## Results: substitution energy and maximum gap near the Fermi level for silicon-doped crystals

For 10 silicon-doped crystals I calculated the substitution energy and maximum gap near the Fermi level with PBE, using SIESTA. The results are in the table.

| crystal | crystal structure | defect | substitution energy (eV) | max. gap near the Fermi level (eV) |
|---|---|---|---|---|
| AlGa2As3 | I-4m2 | Si-doped, cell of 30 atoms | 1.476 | 0.6 |
| Li3PO4 | Pmn2_1 | Si-doped, cell of 32 atoms | 1.647 | 5.7 |
| BPS4 | I-4 | Si-doped, cell of 30 atoms | 1.083 | 1.9 |
| MgAl2O4 | Imma | Si-doped, cell of 28 atoms | 4.248 | 3.8 |
| Al3Ga2InAs6 | Cm | Si-doped, cell of 24 atoms | 1.617 | 0.7 |
| Li2Al3AgO6 | C2/m | Si-doped, cell of 36 atoms | 3.326 | 1.9 |
| Zr3Hf3N4O6 | Cm | Si-doped, cell of 32 atoms | 6.423 | 0.9 |
| Cu3AsS4 | Pmn2_1 | Si-doped, cell of 32 atoms | −2.073 | 1.2 |
| ZrHfO4 | Cmmm | Si-doped, cell of 24 atoms | 4.324 | 2.9 |
| AlGa2N3 | P3m1 | Si-doped, cell of 24 atoms | 0.412 | 2.3 |

Of all entries, Si-doped Zr3Hf3N4O6 comes out with the highest substitution energy (6.423 eV). The lowest substitution energy is that of Si-doped Cu3AsS4, at −2.073 eV. I see no clear relation between maximum gap near the Fermi level and substitution energy in this table. Averaged over the 5 crystals that contain oxygen, the substitution energy is 3.994 eV. For the rest it is 0.503 eV.

For these energies the defects are neutral, and atoms are added or removed by exchange with the pure elements.